For 14 crystals of space group I-42d, the mean nearest-neighbour distance and elastic constant C12 were calculated with PBEsol using VASP, and the results are collected in the table below.

| crystal | mean nearest-neighbour distance (Å) | C12 (GPa) |
|---|---|---|
| CuInS2 | 2.3344 | 64.69 |
| MgGeP2 | 2.3803 | 51.08 |
| ZnGeP2 | 2.3359 | 58.90 |
| NaAlSe2 | 2.5163 | 24.90 |
| NaGaTe2 | 2.7370 | 20.93 |
| B2PN | 1.7053 | 117.06 |
| MgCdTe2 | 2.7927 | 33.51 |
| AlAgO2 | 1.9155 | 128.49 |
| Hg2TeSe | 2.7086 | 41.13 |
| Hg2TeS | 2.6281 | 44.19 |
| ZrS2 | 2.4022 | 1.06 |
| ZnSiAs2 | 2.3879 | 53.28 |
| B2TeC | 1.8427 | 61.97 |
| BSi2As | 2.1119 | 67.95 |

The elastic constant C12 ranges from 1.06 GPa for ZrS2 to 128.49 GPa for AlAgO2. As a general tendency, rather than a rule, the crystals with a higher elastic constant C12 are those with a smaller mean nearest-neighbour distance.

MgCdTe2 departs from this tendency: its elastic constant C12 is higher than that of ZrS2 (33.51 GPa against 1.06 GPa), yet its mean nearest-neighbour distance is larger (2.7927 Å against 2.4022 Å). Separating the 3 crystals that contain boron from the remainder gives mean values of the elastic constant C12 of 82.33 GPa and 47.47 GPa, respectively.